# On the mean nearest-neighbour distance and formation energy of crystals of space group P3

In this section we turn to 16 crystals of space group P3, whose mean nearest-neighbour distance and formation energy were calculated with PBE using CP2K and are set out in the table below. Unlike the other columns, the mean atomic mass requires no calculation of this kind, since it is fixed by the formula alone.

| crystal | mean nearest-neighbour distance (Å) | mean atomic mass (u) | formation energy (eV/atom) |
|---|---|---|---|
| HfSiGe2O8 | 1.7158 | 40 | -2.193 |
| Cd6Te4SeS | 2.7254 | 108 | -0.503 |
| LaYBr3Cl3 | 2.8885 | 72 | -2.234 |
| ZrSiGe2O8 | 1.7194 | 33 | -2.167 |
| Si2GePbO8 | 1.6767 | 39 | -1.787 |
| SiGe2SnO8 | 1.7184 | 35 | -1.643 |
| Pd6SiGe2 | 2.5082 | 90 | -0.525 |
| HfSi2GeO8 | 1.6642 | 36 | -2.540 |
| ZrSi2GeO8 | 1.6679 | 29 | -2.487 |
| Zr2HfW3N6 | 2.0954 | 83 | -1.117 |
| WSi2GeO8 | 1.6668 | 37 | -1.912 |
| ZrHf2W3N6 | 2.0925 | 90 | -1.138 |
| WSiGe2O8 | 1.7189 | 40 | -1.845 |
| Si2GeSnO8 | 1.6647 | 31 | -1.985 |
| Hf3Ru3BiAs2 | 2.6382 | 133 | -0.494 |
| Zn6Te4SeS | 2.5200 | 84 | -0.557 |

A tendency can be seen between the two properties, in that a larger mean nearest-neighbour distance usually comes with a higher mean atomic mass. The tendency does not hold everywhere. Compared with Si2GePbO8, ZrSiGe2O8 has the larger mean nearest-neighbour distance (1.7194 Å against 1.6767 Å) but a mean atomic mass that is lower, 33 u against 39 u.